# Crystals of space group R-3 that contain carbon: band gap, lattice parameter a and density

The table below gives the band gap, lattice parameter a and density for 7 crystals of space group R-3 that contain carbon. All numbers come from PBEsol calculations run in GPAW.

```
crystal   band gap (eV)   a (Å)  density (g/cm³)
CaMgC2O6          5.074  4.8164            2.878
C                 3.312  6.3131            3.610
CaCdC2O6          3.552  4.9725            3.843
CdFeC2O6          0.000  4.8047            4.608
ZnCdC2O6          3.251  4.7908            4.805
Zr3CN             0.000  5.6455            6.855
Hf3CN             0.000  5.5832           13.255
```

Crystals with a larger band gap tend to have a lower density. This is a general trend and not a strict rule. Comparing CaCdC2O6 and C shows an exception. The band gap is larger for CaCdC2O6 (3.552 eV) than for C (3.312 eV). The density, however, is higher for CaCdC2O6 (3.843 g/cm³) than for C (3.610 g/cm³). Measured band gaps are usually larger than those from PBEsol. Calculations of this kind do not show whether all of these crystals can be made. Some of them exist only on paper.